Net spin moment per atom, formation energy and lattice parameter a computed for crystals of space group P-6m2 that contain sulfur

For 9 crystals of space group P-6m2 that contain sulfur, the net spin moment per atom, formation energy and lattice parameter a given below were obtained from PBE+D3(BJ) calculations performed with GPAW.

```
crystal    net moment per atom (μB)  formation energy (eV/atom)  a (Å)
ReTeS                           0.1                      −0.078   3.30
FeSbS4                          0.3                      −0.137   3.40
VSnTe2S2                        0.1                      −0.295   3.58
VW3Se4S4                        0.1                      −0.762   3.22
VSeS                            0.3                      −0.834   3.22
TiReS4                          0.1                      −0.864   3.25
NbV3Se4S4                       0.2                      −0.891   3.26
VW3S8                           0.1                      −0.973   3.15
VWS4                            0.1                      −0.980   3.15
```

For most of the crystals, a larger lattice parameter a goes together with a higher formation energy. One departure from the trend involves NbV3Se4S4 and VW3Se4S4: NbV3Se4S4 has the larger lattice parameter a of the two (3.26 Å versus 3.22 Å) but the lower formation energy (−0.891 eV/atom versus −0.762 eV/atom).